UPET 0.3.1 was used to compute the surface energy and mean nearest-neighbour distance of 14 films that contain arsenic with PET-MAD-S 1.6. The table collects the results.

| crystal | crystal structure | film | surface energy (J/m²) | mean nearest-neighbour distance (Å) |
|---|---|---|---|---|
| BaGa2As2(010) | P2_1/c | 9.9 Å | 0.77 | 2.57 |
| LaAs2(001) | P2_1/c | 10.2 Å | 0.99 | 2.66 |
| Al2AsP(100) | P-4m2 | 13.9 Å | 0.91 | 2.39 |
| K4BeAsP(11-20) | R3m | 14.2 Å | 0.36 | 2.70 |
| GaAs(10-10) | wurtzite | 14.1 Å | 0.59 | 2.43 |
| InAs(110) | zinc blende | 8.8 Å | 0.56 | 2.62 |
| In3SbAsP(010) | Imm2 | 6.5 Å | 0.59 | 2.63 |
| GaAlAs2(010) | Cm | 8.0 Å | 0.76 | 2.43 |
| Ga3AlAs4(010) | Cm | 4.1 Å | 0.59 | 2.40 |
| Ga3SbAs2(100) | Imm2 | 4.1 Å | 0.51 | 2.45 |
| AlGaInAs3(010) | Imm2 | 8.3 Å | 0.67 | 2.48 |
| AlGaSbAs(11-20) | R3m | 10.6 Å | 0.65 | 2.49 |
| Sr2LaTaAs4(100) | C2/m | 21.4 Å | 1.29 | 2.80 |
| Al2InAsP2(11-20) | P3m1 | 4.0 Å | 0.67 | 2.35 |

The surface energy ranges from 0.36 J/m² for K4BeAsP(11-20) up to 1.29 J/m² for Sr2LaTaAs4(100). The surface energy and the mean nearest-neighbour distance show no clear link in this table.